For 19 nitrogen-doped crystals that contain oxygen, the gap between filled and empty levels, maximum atomic spin moment and change in volume per atom were calculated with r2SCAN in the unnamed code. The results follow.

```
crystal     crystal structure                     defect  gap between filled and empty levels (eV)  max. spin moment of an atom (μB)  change in volume (%)
CaV2O5                   Pmmn  N-doped, cell of 32 atoms                                      0.74                              0.78                 -0.15
KNbO3                    Amm2  N-doped, cell of 40 atoms                                      0.86                              0.67                  0.62
Ta2O5                    Cmmm  N-doped, cell of 28 atoms                                      1.69                              0.59                  0.60
Sc2AlGaO6                  Cm  N-doped, cell of 40 atoms                                      1.21                              0.55                  0.58
MgZnO2                   P3m1  N-doped, cell of 36 atoms                                      0.91                              0.52                  0.46
La2Si2O7               P2_1/m  N-doped, cell of 44 atoms                                      1.43                              0.53                  0.93
La2Lu2Y2O9               P3m1  N-doped, cell of 45 atoms                                      0.00                              0.56                  0.15
ZnWO4                    P2/c  N-doped, cell of 24 atoms                                      0.81                              0.56                  0.93
MgV2O6                   Amm2  N-doped, cell of 36 atoms                                      0.84                              0.52                  0.35
Nb2Cu3O8                  P-1  N-doped, cell of 26 atoms                                      0.36                              0.68                 -0.23
MgZn3O4                  P3m1  N-doped, cell of 32 atoms                                      0.00                              0.43                  0.20
SiO2                   P3_221  N-doped, cell of 27 atoms                                      1.77                              0.55                  0.83
Sr2TaGaO6                I4/m  N-doped, cell of 30 atoms                                      0.61                              0.62                  0.79
NbAlO4                   Pbcn  N-doped, cell of 48 atoms                                      1.66                              0.61                  0.49
GeO2                 P4_2/mnm  N-doped, cell of 24 atoms                                      1.67                              0.67                  0.96
In2O3                    Pbcn  N-doped, cell of 40 atoms                                      1.20                              0.67                  0.51
Ni2SiO4                spinel  N-doped, cell of 28 atoms                                      0.00                              1.68                 -0.20
TiNiO3                    R-3  N-doped, cell of 40 atoms                                      0.44                              1.65                 -0.33
Na4SeSO8                 F222  N-doped, cell of 28 atoms                                      1.66                              0.56                  1.29
```

The change in volume per atom ranges from -0.33 % for N-doped TiNiO3 to 1.29 % for N-doped Na4SeSO8. Where the gap between filled and empty levels is larger, the change in volume per atom is mostly larger too. N-doped NbAlO4 and N-doped ZnWO4 depart from this. N-doped NbAlO4 has the larger gap between filled and empty levels (1.66 eV against 0.81 eV), yet its change in volume per atom is smaller (0.49 % against 0.93 %). N-doped MgZnO2 and N-doped Sr2TaGaO6 form a further exception. Although N-doped MgZnO2 has a larger gap between filled and empty levels (0.91 eV, compared with 0.61 eV for N-doped Sr2TaGaO6), its change in volume per atom is smaller: 0.46 %, compared with 0.79 %. With almost equal gaps between filled and empty levels, 1.69 eV for N-doped Ta2O5 and 1.66 eV for N-doped Na4SeSO8, the two crystals still differ markedly in change in volume per atom: 0.60 % against 1.29 %.